# Crystals of two elements and their Fermi velocity and net spin moment per atom

LDA calculations performed in PySCF provide the Fermi velocity and net spin moment per atom of the 11 crystals of two elements collected here. Prior to these calculations, all structures were relaxed with PBEsol. The mean atomic mass is included for reference. It is derived from the formula rather than from the calculations.

| crystal | mean Fermi velocity (×10⁵ m/s) | net moment per atom (μB) | mean atomic mass (u) |
|---|---|---|---|
| GdBi (rock salt) | 7.239 | 3.5 | 183.12 |
| CoW (R-3m) | 4.307 | 0.2 | 121.39 |
| CoRh (WC type) | 3.508 | 1.2 | 80.92 |
| FeCo (CsCl type) | 3.397 | 2.3 | 57.39 |
| AlCo (R-3m) | 3.339 | 0.3 | 42.96 |
| CoCu (WC type) | 3.116 | 0.8 | 61.24 |
| CoW (CsCl type) | 2.817 | 0.7 | 121.39 |
| SmY (NiAs type) | 0.986 | 3.4 | 119.63 |
| CeP (rock salt) | 0.582 | 0.5 | 85.55 |
| CeSb (rock salt) | 0.458 | 0.5 | 130.94 |
| DyP (rock salt) | 0.399 | 2.6 | 96.74 |

Neither a rising nor a falling trend of the mean atomic mass with the net spin moment per atom can be identified in these data. With 3.5 μB, GdBi has the largest net spin moment per atom of all entries, whereas the net spin moment per atom of CoW (R-3m), 0.2 μB, is the smallest.